# Density and volume per atom across crystals that contain tin

The rows hold 18 crystals that contain tin. Their density and volume per atom are calculated values, obtained with r2SCAN in VASP. The mean atomic mass was not computed. It is read off the chemical formula.

```
crystal         structure  mean atomic mass (u)  density (g/cm³)  volume per atom (Å³)
In3Ag2Sn             C2/m                113.15            8.235                22.816
SiGe2SnO8            P2/m                 35.00            6.046                 9.613
In2CdSnAs3P            Cm                 89.56            5.368                27.704
ZnSn2S3             P-3m1                 66.50            5.111                21.606
PdSnS2               Imma                 72.31            5.484                21.895
Sn4TeSe3             Cmmm                104.92            6.113                28.499
Ge5Sn2Pb              R3m                100.97            5.979                28.044
Sn4PbTe3S2           I4mm                112.90            6.136                30.550
Ti4PdPt3Si2Sn2       Cmm2                 98.06            8.919                18.257
ZrSnS4               Cmmm                 56.36            4.032                23.213
BaSnB2O6              R-3                 37.37            4.764                13.023
SnO2               P6_222                 50.24            3.677                22.689
Cd3SnTe4           P4/mmm                120.79            6.892                29.103
Hg2GeSnSb3P            P1                123.60            6.700                30.634
Li2CdSnS4           I-42m                 46.66            3.419                22.658
Ba3SrSn2O8             Cm                 61.79            6.373                16.098
ZnSnSe2              R-3m                 85.51            6.214                22.849
ScSn3N4             Pm-3m                 57.14            7.024                13.507
```

Hg2GeSnSb3P has the largest volume per atom in the table, 30.634 Å³. SiGe2SnO8 has the smallest volume per atom, 9.613 Å³. Volume per atom and mean atomic mass go together, as a rule. A larger volume per atom mostly comes with a higher mean atomic mass. One exception is ZrSnS4. Its volume per atom is larger than that of Ti4PdPt3Si2Sn2, 23.213 Å³ against 18.257 Å³. Yet its mean atomic mass is lower, 56.36 u against 98.06 u. Compare In3Ag2Sn (volume per atom 22.816 Å³, mean atomic mass 113.15 u) with ZrSnS4 (volume per atom 23.213 Å³, mean atomic mass 56.36 u). The volume per atom is nearly equal, the mean atomic mass is not. Split the table. The 4 crystals that contain oxygen average 15.356 Å³ in volume per atom, the remaining ones 24.381 Å³. A calculation like this says nothing about synthesis. Some of these crystals exist only on paper.